## Crystals that contain aluminium: calculated density, band gap and mean nearest-neighbour distance

For 7 crystals that contain aluminium, the table shows the density, band gap and mean nearest-neighbour distance. These were obtained from WC calculations in GPAW 26.7.0.

| crystal | structure | density (g/cm³) | band gap (eV) | mean nearest-neighbour distance (Å) |
|---|---|---|---|---|
| AlAu | P4/nmm | 11.1 | 0.0 | 2.58 |
| AlAg | Pmma | 6.9 | 0.0 | 2.76 |
| TaAl5 | P6_322 | 5.4 | 0.0 | 2.79 |
| Al2Ga2SbAs2P | Aem2 | 4.4 | 0.6 | 2.45 |
| AlIn3P4 | P-4m2 | 4.3 | 1.1 | 2.48 |
| AlBO3 | R-3c | 3.6 | 5.8 | 1.49 |
| AlSi2 | R-3m | 2.6 | 0.0 | 2.51 |

The table shows an inverse link. A larger band gap mostly comes with a smaller mean nearest-neighbour distance. AlIn3P4 and Al2Ga2SbAs2P go against this tendency. The band gap of AlIn3P4 is larger, 1.1 eV against 0.6 eV. Yet its mean nearest-neighbour distance is larger, 2.48 Å against 2.45 Å. The mean nearest-neighbour distance of TaAl5 is 2.79 Å, the largest in the table. The mean nearest-neighbour distance of AlBO3 is 1.49 Å, the smallest.